## The longitudinal speed of sound, Poisson's ratio, basal-plane lattice thermal conductivity at 300 K and elastic constant C44 of crystals of space group P3m1

The calculations cover 19 crystals of space group P3m1. They were run with PET-OMat-S in UPET. The table collects the resulting longitudinal speed of sound, Poisson's ratio, basal-plane lattice thermal conductivity at 300 K and elastic constant C44.

| crystal | longitudinal speed of sound (km/s) | Poisson's ratio | basal-plane lattice thermal conductivity at 300 K (W/(m K)) | C44 (GPa) |
|---|---|---|---|---|
| Al3GaIn2N6 | 7.302 | 0.2656 | 75.5 | 75 |
| ScAlN2 | 8.508 | 0.3259 | 60.7 | 63 |
| AlGaBAs3 | 5.494 | 0.2484 | 21.5 | 41 |
| Al4AsP3 | 7.159 | 0.2586 | 52.5 | 38 |
| AlGa2As2P | 5.362 | 0.2422 | 31.6 | 36 |
| Al2InP3 | 6.301 | 0.2690 | 37.7 | 36 |
| AlGa2Sb2P | 4.581 | 0.2493 | 16.6 | 27 |
| Ga2InSbAs2 | 3.918 | 0.2696 | 5.6 | 26 |
| Zn5CdSe2S4 | 4.645 | 0.3027 | 7.7 | 24 |
| Al3Ga2InSb6 | 4.004 | 0.2598 | 13.3 | 21 |
| Zn3Te2S | 3.970 | 0.2866 | 4.9 | 21 |
| Al2InSb3 | 4.042 | 0.2827 | 13.5 | 21 |
| MgZn2SeS2 | 4.979 | 0.3152 | 13.5 | 20 |
| ZnCd3Te2Se2 | 3.382 | 0.3262 | 4.8 | 14 |
| MgCdHgSe3 | 3.414 | 0.3471 | 2.5 | 13 |
| ZnCd5Te4Se2 | 3.262 | 0.3285 | 3.1 | 13 |
| Cd3HgTe2Se2 | 3.087 | 0.3362 | 1.3 | 13 |
| MgCd5Te4Se2 | 3.262 | 0.3396 | 3.3 | 12 |
| MgCdHgTe3 | 3.032 | 0.3342 | 2.3 | 11 |

A higher longitudinal speed of sound usually means a higher basal-plane lattice thermal conductivity at 300 K in this table. The link is a tendency, not an exact one. Compare Zn5CdSe2S4 with Al2InSb3. The longitudinal speed of sound of Zn5CdSe2S4 is higher, 4.645 km/s against 4.042 km/s. But the basal-plane lattice thermal conductivity at 300 K of Zn5CdSe2S4 is lower, 7.7 W/(m K) against 13.5 W/(m K). The mean basal-plane lattice thermal conductivity at 300 K is 35.9 W/(m K) for the 9 crystals that contain aluminium. It is 4.9 W/(m K) for the others. Al3GaIn2N6 has the highest basal-plane lattice thermal conductivity at 300 K here, 75.5 W/(m K). Cd3HgTe2Se2 has the lowest, 1.3 W/(m K).